# Crystals that contain aluminium, formation energy and mean nearest-neighbour distance

Table of formation energy and mean nearest-neighbour distance for 14 crystals that contain aluminium. The calculations were done in Quantum ESPRESSO with PBEsol. Mean atomic mass is worked out from the formula, not computed in the runs. Calculations of this kind don't show whether all of these crystals can be made, and some exist only on paper.

```
crystal,structure,formation energy (eV/atom),mean nearest-neighbour distance (Å),mean atomic mass (u)
AlCoAg2,P3m1,0.05,2.568,75
Al3Cu,R-3m,-0.06,2.626,36
AlCoPtRu2,I4mm,-0.10,2.574,97
AlIn5As5N,Pm,-0.10,2.449,82
Al3GaAs2P2,R3m,-0.46,2.389,45
LaAl2Ge2,P-3m1,-0.49,2.659,68
Al3Ga3As2N4,P3m1,-0.51,1.998,41
Al3P2N,Pm,-0.69,2.092,26
Zr6AlSiC4,P-6m2,-0.86,2.383,54
HfAlIrRu,F-43m,-0.93,2.693,125
ScAlCu2O4,C2/m,-2.23,1.872,33
Al5CuO8,Pmna,-2.69,1.846,23
Sr4Al6O13,I-43m,-3.05,1.906,31
LaYScAlO6,R3,-3.37,2.021,40
```

In most cases the crystal with the higher mean atomic mass also has the larger mean nearest-neighbour distance. Compare Zr6AlSiC4 with Al3Cu: mean atomic mass is 54 u and 36 u, mean nearest-neighbour distance is 2.383 Å and 2.626 Å. So Zr6AlSiC4 has the higher mean atomic mass but the smaller mean nearest-neighbour distance. The mean nearest-neighbour distance runs from 1.846 Å for Al5CuO8 up to 2.693 Å for HfAlIrRu.